Computed volume per atom and bulk modulus of crystals of space group P4/mmm

Each row is one of 8 crystals of space group P4/mmm, and the columns give the volume per atom and bulk modulus. The numbers are calculated, using r2SCAN+D3(BJ) as implemented in the unnamed code.

| crystal | volume per atom (Å³) | bulk modulus (GPa) |
|---|---|---|
| TaNbC2 | 11.066 | 333.3 |
| TiNbCN | 10.325 | 309.1 |
| AuPt | 16.063 | 220.6 |
| TiNbPC | 13.078 | 212.6 |
| TiNbAsC | 14.035 | 194.3 |
| Sc2CN | 11.920 | 188.0 |
| SrZrTeO2 | 21.060 | 94.5 |
| SrCaSbI | 35.428 | 31.8 |

The bulk modulus spans from 31.8 GPa for SrCaSbI up to 333.3 GPa for TaNbC2. Roughly speaking, the crystals with the larger volume per atom are the ones with the lower bulk modulus, though there are exceptions. Not every pair fits. For AuPt the volume per atom is 16.063 Å³ and for Sc2CN it is 11.920 Å³, so AuPt is ahead there. Its bulk modulus, however, is higher: 220.6 GPa for AuPt, 188.0 GPa for Sc2CN. The 5 crystals that contain carbon have a mean bulk modulus of 247.5 GPa. For the rest, the mean is 115.6 GPa.